Crystals that contain lithium: formation energy, transverse speed of sound and volume per atom

Calculated formation energy, transverse speed of sound and volume per atom are given for 12 crystals that contain lithium, using PET-OMat-S as implemented in UPET 0.3.1.

| crystal | structure | formation energy (eV/atom) | transverse speed of sound (km/s) | volume per atom (Å³) |
|---|---|---|---|---|
| CaLiBi | P4/nmm | -0.78 | 2.1 | 26.9 |
| Li6CoBi2 | P-62m | -0.10 | 1.7 | 19.5 |
| NaLi2LaP2 | P-3m1 | -0.94 | 3.5 | 19.2 |
| LiCuHgI4 | P222 | -0.64 | 1.1 | 36.4 |
| Li2MnCoAs2 | P-4m2 | -0.50 | 2.6 | 14.8 |
| Li2HgI4 | P-42m | -0.95 | 1.0 | 38.5 |
| Li2AlGaTe4 | Pc | -0.68 | 1.8 | 30.7 |
| Li4Mn4As3P | P4mm | -0.53 | 2.8 | 14.6 |
| Li2AlGaGe2 | F-43m | -0.29 | 3.5 | 18.2 |
| SrLi2 | cubic Laves | 0.01 | 1.2 | 32.3 |
| Li4Mg3Bi | Im-3m | -0.19 | 2.3 | 20.4 |
| KLi6Sc | R-3m | 0.18 | 2.1 | 27.7 |

Where the volume per atom is larger, the transverse speed of sound is usually lower. This does not hold for KLi6Sc and Li6CoBi2: KLi6Sc has the larger volume per atom (27.7 Å³ against 19.5 Å³), but its transverse speed of sound is higher (2.1 km/s against 1.7 km/s).

The trend is also broken by NaLi2LaP2, whose volume per atom (19.2 Å³) is larger than that of Li2MnCoAs2 (14.8 Å³) but whose transverse speed of sound (3.5 km/s) is higher than the 2.6 km/s found for Li2MnCoAs2. Despite similar volumes per atom, 19.5 Å³ for Li6CoBi2 and 19.2 Å³ for NaLi2LaP2, their transverse speeds of sound differ clearly: 1.7 km/s against 3.5 km/s.